With PET-MAD-S 1.6 in UPET 0.3.1, the surface energy and mean nearest-neighbour distance were calculated for 10 films that contain sulfur, and the table collects the results.

| crystal | crystal structure | film | surface energy (J/m²) | mean nearest-neighbour distance (Å) |
|---|---|---|---|---|
| ZrTiCS(11-20) | R3m | 5.0 Å | 2.26 | 2.248 |
| ReMoTe2S2(110) | Imm2 | 5.1 Å | 0.60 | 2.451 |
| AlCuS2(110) | I-42d | 5.7 Å | 0.59 | 2.209 |
| Al3GaS6(010) | Cm | 3.6 Å | 0.46 | 2.208 |
| PtReTe2S2(110) | Imm2 | 15.3 Å | 0.46 | 2.432 |
| MgCd3Se2S2(010) | Cm | 4.2 Å | 0.38 | 2.455 |
| ZnCdHgS3(11-20) | P3m1 | 8.2 Å | 0.33 | 2.386 |
| Pb3SeS2(11-20) | P-3m1 | 4.2 Å | 0.22 | 2.726 |
| In2S3(0001) | R-3c | 11.9 Å | 0.19 | 2.560 |
| SnPbSeS(11-20) | R3m | 4.3 Å | 0.16 | 2.665 |

As a tendency, crystals whose surface energy is higher have a smaller mean nearest-neighbour distance. The tendency does not hold for ReMoTe2S2(110) and Al3GaS6(010): the surface energy of ReMoTe2S2(110) is higher (0.60 J/m² against 0.46 J/m²), but its mean nearest-neighbour distance, 2.451 Å, is larger than that of Al3GaS6(010), 2.208 Å. In the table, the highest surface energy belongs to ZrTiCS(11-20) (2.26 J/m²) and the lowest surface energy to SnPbSeS(11-20) (0.16 J/m²).